We calculated the density and formation energy of 9 crystals of space group P2_1/c with PET-MAD-S 1.6 in UPET. The table gives the values.

```
crystal   density (g/cm³)  formation energy (eV/atom)
RuAs4                7.04                       -0.23
AuP2                 7.50                       -0.07
LiAgF4               4.07                       -1.87
ZrHfSe4              6.39                       -1.44
RuP4                 4.77                       -0.51
ZrS2                 4.11                       -1.77
TiSiGe               5.54                       -0.45
RuSb4                7.73                       -0.05
LiScN2F2             2.81                       -2.09
```

RuSb4 gave the highest formation energy of all the crystals listed (-0.05 eV/atom), and LiScN2F2 gave the lowest formation energy (-2.09 eV/atom). On the whole, the formation energy was higher where the density was higher, although the tendency was not strict. Against this tendency, ZrHfSe4 had a higher density than RuP4 (6.39 g/cm³ against 4.77 g/cm³) but a formation energy that was lower (-1.44 eV/atom against -0.51 eV/atom).